# Results for crystals that contain sulfur: densities

For 11 crystals that contain sulfur, the densities were calculated with MACE-MPA-0+D3(BJ) using MACE, and the results are given below. The column for mean atomic mass is derived from the formula alone.

```
crystal        structure  mean atomic mass (u)  density (g/cm³)
AgBiS2              R-3m                    95             7.30
Bi4Te3S3            C2/m                   131             7.05
HfSnS4              P3m1                    71             5.39
Ga2In2Te2SeS          Cm                    92             5.26
BaTeS2           P-42_1m                    82             5.06
Mg5ZnHg2Te4S4         P1                    77             4.62
ZnIn2S4              R3m                    60             4.43
Zr2HfTiS8           C222                    55             4.27
Mg4Se3S            Pm-3m                    46             3.96
ScAl2InS6             Cm                    41             3.30
SiGeS4              Pccm                    38             2.58
```

Of all entries, AgBiS2 has the highest density, 7.30 g/cm³, and SiGeS4 the lowest, 2.58 g/cm³. Most crystals with a higher mean atomic mass also show a higher density, although the pattern is not strict.

Compare BaTeS2 and HfSnS4: the mean atomic mass is 82 u for BaTeS2 and 71 u for HfSnS4, yet the density of BaTeS2, 5.06 g/cm³, is lower than that of HfSnS4, 5.39 g/cm³. The atoms of BaTeS2 take up more room than those of HfSnS4, with 26.970 Å³ against 21.861 Å³ per atom. That is why it is less dense despite its heavier atoms, since density is mean atomic mass over volume per atom.